Calculated Young's modulus and maximum zone-centre phonon frequency without LO shift of crystals of space group C2/m

The table lists the Young's modulus and maximum zone-centre phonon frequency without LO shift of 8 crystals of space group C2/m, calculated with EAM in LAMMPS.

```
crystal	Young's modulus (GPa)	max. phonon at Γ, no LO shift (cm⁻¹)
W3Mo4	355.79	270
TaW2Mo2	319.33	237
NiCu6	142.66	255
CoCu5	139.92	287
FeCo2Pd2	137.38	256
Al5Cu	96.21	311
Ni5Ag2	91.85	258
CoCu2Ag	82.31	249
```

No clear trend connects Young's modulus with maximum zone-centre phonon frequency without LO shift in this set. Al5Cu has the highest maximum zone-centre phonon frequency without LO shift (311 cm⁻¹) and TaW2Mo2 the lowest maximum zone-centre phonon frequency without LO shift (237 cm⁻¹). Grouping the crystals by whether they contain copper gives a mean maximum zone-centre phonon frequency without LO shift of 276 cm⁻¹ for the 4 that do and 255 cm⁻¹ for the others.